## Density of states near the Fermi level, mean nearest-neighbour distance and density of crystals that contain nitrogen

For 14 crystals that contain nitrogen, the density of states near the Fermi level, mean nearest-neighbour distance and density given below were calculated with LDA using SIESTA 5.4.2. The mean atomic mass is not a calculated result but follows from the chemical formula. As a rule, LDA slightly underestimates volumes and thus slightly overestimates densities.

| crystal | structure | mean atomic mass (u) | DOS within 0.2 eV of the Fermi level (states/eV per atom) | mean nearest-neighbour distance (Å) | density (g/cm³) |
|---|---|---|---|---|---|
| GaB4PN4 | R3m | 20.0 | 0.051 | 1.62 | 4.200 |
| Al3PN2 | P3m1 | 23.3 | 0.132 | 1.96 | 2.997 |
| InB4PN4 | R3m | 24.5 | 0.181 | 1.66 | 4.827 |
| B2AsN | P3m1 | 27.6 | 0.028 | 1.71 | 4.818 |
| Ti3C2N | I4/mmm | 30.3 | 0.260 | 2.11 | 5.269 |
| ZrTi3N4 | C2/m | 36.4 | 0.389 | 2.09 | 6.145 |
| V6PN2 | P312 | 40.5 | 0.671 | 2.00 | 5.942 |
| Zr2VN3 | P-6m2 | 45.9 | 0.578 | 2.18 | 7.143 |
| MoN | I4/mmm | 55.0 | 0.444 | 2.06 | 8.160 |
| TiTaNbN3 | Imm2 | 60.6 | 0.406 | 2.12 | 10.085 |
| ZrIn3N4 | Pm-3m | 61.5 | 0.256 | 2.32 | 8.126 |
| In2AsN | R3m | 79.6 | 0.177 | 2.28 | 6.272 |
| WN | wurtzite | 98.9 | 0.647 | 1.98 | 14.401 |
| WN | NiAs type | 98.9 | 0.626 | 2.17 | 16.504 |

In most cases the density is higher where the density of states near the Fermi level is higher. V6PN2 departs from this: its density of states near the Fermi level is higher than that of TiTaNbN3 (0.671 states/eV per atom against 0.406 states/eV per atom), yet its density is lower (5.942 g/cm³ against 10.085 g/cm³). The tendency likewise fails for Ti3C2N and In2AsN, since Ti3C2N combines the higher density of states near the Fermi level, 0.260 states/eV per atom against 0.177 states/eV per atom, with a lower density, 5.269 g/cm³ against 6.272 g/cm³. Averaged over the 3 crystals that contain boron, the density of states near the Fermi level is 0.087 states/eV per atom, compared with 0.417 states/eV per atom for the rest.